Each row is one of 9 crystals of three elements. The mean nearest-neighbour distance, maximum zone-centre phonon frequency without LO shift and minimum optical phonon frequency come from calculations with PBE. The program was CP2K 2026.2.

```
crystal,structure,mean nearest-neighbour distance (Å),"max. phonon at Γ, no LO shift (cm⁻¹)",min. optical phonon at Γ (cm⁻¹)
SnPb6Se7,R-3,3.08,127.60,15.67
CrAgTe2,R3m,2.77,217.19,52.27
Al2CuPt,P-3m1,2.56,262.43,123.42
TiMoSe4,Imma,2.57,277.82,-131.70
Zn2SeS,P3m1,2.40,287.48,60.51
HfTaSi,Pnma,2.65,392.52,89.23
ScInO3,P6_3/mmc,2.11,620.65,68.29
LaTaO4,P-4m2,2.16,634.39,-217.06
GaCuO2,P6_3/mmc,1.92,717.09,44.30
```

On the whole, a crystal with a higher maximum zone-centre phonon frequency without LO shift has a smaller mean nearest-neighbour distance. This is a tendency, not a law. HfTaSi is an exception. Its maximum zone-centre phonon frequency without LO shift is higher than that of Al2CuPt (392.52 cm⁻¹ against 262.43 cm⁻¹). Yet its mean nearest-neighbour distance is larger: 2.65 Å against 2.56 Å. The largest mean nearest-neighbour distance belongs to SnPb6Se7, with 3.08 Å. The smallest mean nearest-neighbour distance belongs to GaCuO2, with 1.92 Å. Some frequencies in the table are negative. By convention these are imaginary frequencies. Where one appears, the structure is not stable in this form.